# Comparing net spin moments per atom across crystals of space group P2/m

We calculated the net spin moments per atom of 18 crystals of space group P2/m with r2SCAN. The calculations were run in VASP 6.6.1. The results are in the table. The crystal structures were relaxed with PBEsol before these calculations. The mean atomic mass is fixed by the formula. The calculations do not change it.

\begin{tabular}{lrr}
\hline
crystal & net moment per atom (μB) & mean atomic mass (u) \\
\hline
Co4NiCu2Pt & 1.050 & 77 \\
Co3Cu5 & 0.658 & 62 \\
Co3Ni2Cu3 & 0.842 & 61 \\
NbVS4 & 0.272 & 45 \\
MnFeCoNi & 2.070 & 57 \\
MnCoSb4 & 0.372 & 100 \\
MnFe2Ni3 & 1.815 & 57 \\
CoNiPd2 & 0.850 & 83 \\
TiTa3O8 & 0.082 & 60 \\
MnCoSn2 & 0.978 & 88 \\
Co2CuPt & 1.039 & 94 \\
CaTiCd4Sb4 & 0.194 & 102 \\
Al7Co3Ni2Pt2 & 0.256 & 62 \\
CoNi2Pt3 & 0.816 & 127 \\
FeCoSb4 & 0.173 & 100 \\
HfTi2VO8 & 0.083 & 38 \\
CoNi & 1.253 & 59 \\
MnNiPd2O4 & 0.608 & 49 \\
\hline
\end{tabular}

For these crystals, the net spin moment per atom does not follow the mean atomic mass in any clear way. The mean atomic mass of TiTa3O8 (60 u) is close to that of CoNi (59 u). The net spin moment per atom is not close, though. It is 0.082 μB for TiTa3O8 and 1.253 μB for CoNi. MnFeCoNi has the largest net spin moment per atom in the table, at 2.070 μB. TiTa3O8 has the smallest net spin moment per atom, at 0.082 μB. The 3 crystals that contain titanium have a mean net spin moment per atom of 0.120 μB. For the rest, the mean is 0.870 μB.